Point defects in crystals that contain silicon: density of states near the Fermi level and substitution energy

For this part of the report we calculated the density of states near the Fermi level and substitution energy of 16 point defects in crystals that contain silicon using PBEsol in VASP, and the results are collected in the table.

```
crystal,crystal structure,defect,DOS within 0.4 eV of the Fermi level (states/eV per atom),substitution energy (eV)
Si3Sn2,R-3m,"P-doped, cell of 30 atoms",0.17,-0.4
LaNiSi,I4_1md,"Zn-doped, −1.5% biaxial strain in the (001) plane, cell of 30 atoms",0.79,0.4
CoSi2,R-3m,"Fe-doped, −2.25% biaxial strain in the (111) plane, cell of 24 atoms",0.40,0.6
V3Si,Pm-3n,"Mo-doped, cell of 32 atoms",1.21,-0.1
W4Si5Ge3,Cm,"Zr-doped, cell of 36 atoms",0.22,-0.7
TiSi,Cmmm,"Ni-doped, cell of 32 atoms",0.62,-0.1
Si7C,P-4m2,"B-doped, cell of 32 atoms",0.13,1.4
PdPtSiGe,Pm,"Au-doped, cell of 32 atoms",0.29,1.5
SiGe2C,P-4m2,"In-doped, cell of 32 atoms",0.20,1.6
Si3Sn,Cm,"Al-doped, cell of 24 atoms",0.16,0.4
CoPdSi4,P4/mmm,"Cu-doped, cell of 24 atoms",0.25,1.3
Ta5Si3,I4/mcm,"As-doped, cell of 32 atoms",0.39,1.0
LaFeSi,P4/nmm,"Mn-doped, cell of 24 atoms",0.88,0.5
TiTaSi2Ge2,C2,"Hf-doped, cell of 36 atoms",0.29,-0.4
WSi2,I4/mmm,"V-doped, cell of 27 atoms",0.18,-0.4
SrAuSi3,I4mm,"Pd-doped, +0.75% biaxial strain in the (001) plane, cell of 45 atoms",0.27,-0.8
```

The highest substitution energy we found belongs to In-doped SiGe2C, at 1.6 eV. The lowest belongs to Pd-doped SrAuSi3, at -0.8 eV. For these crystals, the density of states near the Fermi level does not follow the substitution energy in any obvious way.

The defect energies are for neutral defects, where atoms are exchanged with the pure elements.